## Results for crystals of four elements: band gap, Young's modulus and bulk modulus

Below you will find band gap, Young's modulus and bulk modulus of 7 crystals of four elements. The numbers come from PBEsol calculations run in VASP.

| crystal | band gap (eV) | Young's modulus (GPa) | bulk modulus (GPa) |
|---|---|---|---|
| TaMo2CN2 (P-6m2) | 0.00 | 603.95 | 372.1 |
| VWCN (P3m1) | 0.00 | 649.72 | 368.6 |
| Sc2AlGaS6 (R3) | 1.46 | 73.63 | 86.5 |
| Al4SbAs2P (Cm) | 0.78 | 94.99 | 69.3 |
| AlInSbAs (P3m1) | 0.00 | 67.83 | 54.2 |
| Ba2CuAgO3 (Cm) | 1.59 | 45.70 | 48.3 |
| Rb2ScInSe4 (I-42m) | 2.10 | 31.48 | 22.7 |

In most cases a higher Young's modulus goes along with a smaller band gap. The trend breaks for Al4SbAs2P and AlInSbAs. With 94.99 GPa against 67.83 GPa, the Young's modulus of Al4SbAs2P is higher, while its band gap of 0.78 eV is larger than the 0.00 eV of AlInSbAs.